Computed band gap, volume per atom and density for crystals of space group C2/m that contain gold

This table gives calculated values, not measured ones: the band gap, volume per atom and density of 18 crystals of space group C2/m that contain gold, obtained with r2SCAN in the unnamed code. We take the mean atomic mass from the formula, not from the calculations.

```
crystal      mean atomic mass (u)  band gap (eV)  volume per atom (Å³)  density (g/cm³)
Rb2CuAuO2                      77           1.30                 25.49            5.031
GaInAu2O4                      80           0.18                 13.34            9.996
BaAuO2                         92           1.58                 18.05            8.424
Cs2CuAuO2                      93           1.35                 28.16            5.486
Cu3AuSn4                      108           0.00                 19.68            9.096
Tl2CuAuO2                     117           0.98                 21.90            8.864
LiAu7O4                       121           0.72                 16.88           11.885
In2NiAu                       121           0.00                 19.75           10.202
NaAu7O4                       122           0.92                 17.86           11.357
NiCuAu2Sn4                    124           0.00                 20.06           10.256
InAu7O4                       130           0.68                 18.58           11.600
Cu3Au4PdSn4                   130           0.00                 18.31           11.787
Cu3Au5Sn8                     133           0.00                 21.26           10.373
CaAu2Sn2                      134           0.00                 24.43            9.126
InAuSn                        144           0.00                 23.92            9.961
Ag2Au3Sn                      154           0.00                 18.51           13.837
NiAu3                         162           0.00                 15.92           16.941
VAu4                          168           0.00                 17.01           16.376
```

Of all entries, Cs2CuAuO2 reaches the largest volume per atom (28.16 Å³), while GaInAu2O4 shows the smallest (13.34 Å³). The table shows a tendency for the density to decrease as the volume per atom increases. The tendency does not hold between Cu3Au5Sn8 and BaAuO2: the volume per atom is 21.26 Å³ for Cu3Au5Sn8 and 18.05 Å³ for BaAuO2, but the density is 10.373 g/cm³ for Cu3Au5Sn8 and 8.424 g/cm³ for BaAuO2, so Cu3Au5Sn8 has the higher density. Cu3Au5Sn8 is denser than BaAuO2 even though each of its atoms occupies more space. Its atoms are heavier on average (133 u against 92 u), and that explains the result. A further exception is Ag2Au3Sn. Compared with GaInAu2O4, it shows a larger volume per atom (18.51 Å³ versus 13.34 Å³) but a density that is higher (13.837 g/cm³ versus 9.996 g/cm³). The higher density of Ag2Au3Sn comes from the mass of its atoms. They average 154 u, compared with 80 u in GaInAu2O4, which outweighs the larger volume per atom of Ag2Au3Sn.